# Volume per atom, Poisson's ratio and density of crystals of space group I4/mmm

The table lists 11 crystals of space group I4/mmm with their volume per atom, Poisson's ratio and density. Every value comes from my r2SCAN calculations in the unnamed plane-wave code.

| crystal | volume per atom (Å³) | Poisson's ratio | density (g/cm³) |
|---|---|---|---|
| BaCu2S2 | 19.112 | 0.308 | 5.7 |
| ZrPt8 | 15.721 | 0.349 | 19.4 |
| Ru8W | 13.816 | 0.275 | 13.3 |
| Cu5Ag3 | 13.714 | 0.351 | 9.7 |
| ZrCo2Si2 | 13.278 | 0.239 | 6.6 |
| HfTa2C3 | 11.503 | 0.206 | 13.9 |
| Ta3NbC4 | 11.143 | 0.218 | 12.7 |
| Nb3CN2 | 10.968 | 0.258 | 8.0 |
| HfTi2N3 | 10.338 | 0.233 | 8.5 |
| Ti2NbCN2 | 10.139 | 0.221 | 6.2 |
| CrN | 8.950 | 0.212 | 6.1 |

I see a general trend: a higher Poisson's ratio usually comes with a larger volume per atom. I'd point out HfTi2N3 and HfTa2C3 as a counterexample. HfTi2N3 has a Poisson's ratio of 0.233 and HfTa2C3 one of 0.206, while their volumes per atom are 10.338 Å³ and 11.503 Å³, so the volume per atom of HfTi2N3 is smaller. The spread in Poisson's ratio is set by Cu5Ag3, at 0.351, and HfTa2C3, at 0.206. Split by whether they contain carbon, the crystals give mean Poisson's ratios of 0.226 (those 4) and 0.281 (the rest).